The table below lists the maximum zone-centre phonon frequency without LO shift and elastic constant C33 of 13 crystals of two elements, all calculated with PET-OMat-S in UPET 0.3.1.

```
crystal  structure  max. phonon at Γ, no LO shift (cm⁻¹)  C33 (GPa)
Pb3C         P-4m2                                 434.8       90.9
CoCu3     P6_3/mmc                                 264.4      266.4
Ge5Pb3        P3m1                                 230.6       78.1
CuIr2       P4/mmm                                 294.1      217.6
TaAs        I4_1md                                 254.0      242.3
Co5Ru3       P-6m2                                 264.5      398.3
Si5Sn3         R3m                                 449.1      127.4
CoMo3       P4/mmm                                 251.4      292.6
NiPd       WC type                                 245.0      286.3
Al5Cd2      I4/mmm                                 284.7       92.5
Mg2Co    CdI2 type                                 259.6      120.4
PtSi4       P4/nbm                                 350.3      146.4
Cu2Br3        R-3c                                 166.5       80.9
```

In this table, the maximum zone-centre phonon frequency without LO shift and the elastic constant C33 show no clear relation to each other. Co5Ru3 and Mg2Co are a near match in maximum zone-centre phonon frequency without LO shift (264.5 cm⁻¹ and 259.6 cm⁻¹) but not in elastic constant C33, which is 398.3 GPa for Co5Ru3 and 120.4 GPa for Mg2Co. The maximum zone-centre phonon frequency without LO shift ranges from 166.5 cm⁻¹ for Cu2Br3 up to 449.1 cm⁻¹ for Si5Sn3.